### Computed bulk modulus and Young's modulus for a set of crystals of space group Amm2 that contain arsenic

The following table summarises calculated bulk modulus and Young's modulus for 12 crystals of space group Amm2 that contain arsenic, obtained with MACE-MPA-0 in MACE 0.3.16.

| crystal | bulk modulus (GPa) | Young's modulus (GPa) |
|---|---|---|
| Cd2Ag2AsPO8 | 88.8 | 63 |
| Al2Ga2In4Sb3As5 | 51.2 | 60 |
| Li4Cu4As3P | 54.3 | 60 |
| Li4Mn4As3P | 68.9 | 114 |
| GaIn3SbAs3 | 46.8 | 53 |
| AlGa3Sb2As2 | 53.4 | 71 |
| Sr8Au5Pt3As8 | 62.7 | 86 |
| Al2Ga2As3P | 77.5 | 96 |
| Eu2Rh4Si3As | 92.8 | 140 |
| Li4Fe4As3P | 69.1 | 94 |
| Hf3CoRu2As3 | 206.4 | 210 |
| Ga3InBiAs3 | 48.8 | 55 |

Sorting the crystals by Young's modulus reveals a general tendency for the bulk modulus to be higher where the Young's modulus is higher. The trend does not hold for every pair. For Li4Mn4As3P the Young's modulus is 114 GPa, higher than the 63 GPa of Cd2Ag2AsPO8, but the bulk modulus of Li4Mn4As3P is 68.9 GPa, which is lower than the 88.8 GPa found for Cd2Ag2AsPO8.

Separating the table into the 3 crystals that contain indium and the rest gives mean values of the Young's modulus of 56 GPa and 104 GPa respectively. The two ends of the range in Young's modulus are marked by Hf3CoRu2As3, with 210 GPa, and by GaIn3SbAs3, with 53 GPa.